**Calculated volume per atom, effective hole mass and effective electron mass for crystals that contain germanium**

For 12 crystals that contain germanium, the table gives the volume per atom, effective hole mass and effective electron mass as calculated in VASP 6.6.1 at the rVV10 level.

<table>
<tr><th>crystal</th><th>structure</th><th>volume per atom (Å³)</th><th>hole mass (mₑ)</th><th>electron mass (mₑ)</th></tr>
<tr><td>SrMoGeO6</td><td>P312</td><td>13.8</td><td>2.41</td><td>0.756</td></tr>
<tr><td>MgGe3O4</td><td>Amm2</td><td>15.2</td><td>1.69</td><td>0.443</td></tr>
<tr><td>GeSnO2</td><td>Cmc2_1</td><td>17.0</td><td>1.13</td><td>0.431</td></tr>
<tr><td>Ge4Se3S</td><td>R3m</td><td>24.1</td><td>0.19</td><td>0.359</td></tr>
<tr><td>Ge4SeS3</td><td>R3m</td><td>22.7</td><td>0.38</td><td>0.347</td></tr>
<tr><td>Sc2Ge2Se5</td><td>P-3m1</td><td>24.5</td><td>0.64</td><td>0.238</td></tr>
<tr><td>GeBi2Sb2S7</td><td>P3m1</td><td>25.2</td><td>0.40</td><td>0.219</td></tr>
<tr><td>Ga2Ge2O5</td><td>P-3m1</td><td>12.2</td><td>0.99</td><td>0.197</td></tr>
<tr><td>SiGe4SnN8</td><td>R3m</td><td>10.9</td><td>0.73</td><td>0.179</td></tr>
<tr><td>Ge2BiSbTe5</td><td>P3m1</td><td>32.3</td><td>0.08</td><td>0.139</td></tr>
<tr><td>GeSb2Te3Se</td><td>R3m</td><td>31.3</td><td>0.18</td><td>0.130</td></tr>
<tr><td>GeBi2Te4</td><td>R-3m</td><td>34.1</td><td>0.11</td><td>0.123</td></tr>
</table>

There is a tendency for the effective hole mass to be smaller when the volume per atom is larger. The tendency does not hold for MgGe3O4 and SiGe4SnN8. Although MgGe3O4 has a larger volume per atom (15.2 Å³ against 10.9 Å³), its effective hole mass of 1.69 mₑ is larger than the 0.73 mₑ of SiGe4SnN8.